Computed formation energy, volume per atom and density across crystals of space group Fm-3m

This brief covers 14 crystals of space group Fm-3m. Their formation energy, volume per atom and density were calculated with PET-OMat-S, run in UPET.

```
crystal     formation energy (eV/atom)  volume per atom (Å³)  density (g/cm³)
ThB12                            -0.24                 8.425             5.48
Mn3Ge                            -0.16                11.784             8.36
MnNi6Sn                          -0.12                12.133             9.00
Rb2MgZnH6                        -0.13                13.249             3.34
Ti6AgAu                          -0.09                16.980             7.24
Sc6InSnC2                        -0.77                18.784             4.66
Sr2FeWSe6                        -0.66                25.072             5.89
Cs2LiYCl6                        -2.32                29.923             3.19
K2AuSbCl6                        -1.27                30.471             3.32
Cs2LiBiCl6                       -1.78                31.067             3.71
Rb2InAuBr6                       -1.15                34.311             4.66
Li2GaInI6                        -0.60                42.107             3.79
K2LiSbI6                         -1.04                42.911             3.75
Rb3SbBr6                         -1.41                44.682             3.19
```

The volume per atom of Rb3SbBr6 is the largest in the table, at 44.682 Å³, and that of ThB12 the smallest, at 8.425 Å³. As a tendency, a higher formation energy goes with a smaller volume per atom.

K2LiSbI6 and Cs2LiYCl6 run against this: K2LiSbI6 has the higher formation energy (-1.04 eV/atom against -2.32 eV/atom), yet its volume per atom is larger, 42.911 Å³ against 29.923 Å³. Splitting the table, the 3 crystals that contain antimony give a mean volume per atom of 39.355 Å³, and the rest give 22.167 Å³.

Whether each of these crystals can actually be made is not settled by such calculations. Some are known only on paper.